The table lists mean nearest-neighbour distance and surface energy for 12 films with (11-20) faces that contain antimony. All values were calculated with SevenNet-l3i5 in SevenNet 0.13.0.

```
crystal            crystal structure    film  mean nearest-neighbour distance (Å)  surface energy (J/m²)
PbSb2O6(11-20)                 P-31m   8.1 Å                                2.020                   0.94
In5BiSb4(11-20)                  R3m   7.0 Å                                2.870                   0.29
Zr2Co2SbP(11-20)                 R3m   8.3 Å                                2.471                   1.51
In3Sb2As(11-20)                 P3m1   9.0 Å                                2.775                   0.29
Li4CuAgSb2(11-20)                R3m  11.5 Å                                2.677                   0.38
CaZrNi2Sb2(11-20)                R3m   8.7 Å                                2.614                   1.00
In2SbAs(11-20)                  P3m1   6.8 Å                                2.717                   0.32
BaPtSb(11-20)                  P-6m2   6.8 Å                                2.868                   0.52
AlGaSbAs(11-20)                 P3m1   4.2 Å                                2.477                   0.39
CoRuSi2Sb2(11-20)                R3m   6.2 Å                                2.414                   0.85
TlSbTe2(11-20)                  R-3m   9.0 Å                                2.982                   0.15
Mn2BiSb(11-20)                 P-6m2   4.2 Å                                2.663                   0.68
```

Mostly, the surface energy is lower in crystals whose mean nearest-neighbour distance is larger. Zr2Co2SbP(11-20) and PbSb2O6(11-20) go against this. Zr2Co2SbP(11-20) has the larger mean nearest-neighbour distance (2.471 Å against 2.020 Å), yet its surface energy is higher: 1.51 J/m² against 0.94 J/m². Zr2Co2SbP(11-20) and AlGaSbAs(11-20) have nearly the same mean nearest-neighbour distance, 2.471 Å and 2.477 Å. Their surface energy differs clearly: 1.51 J/m² against 0.39 J/m².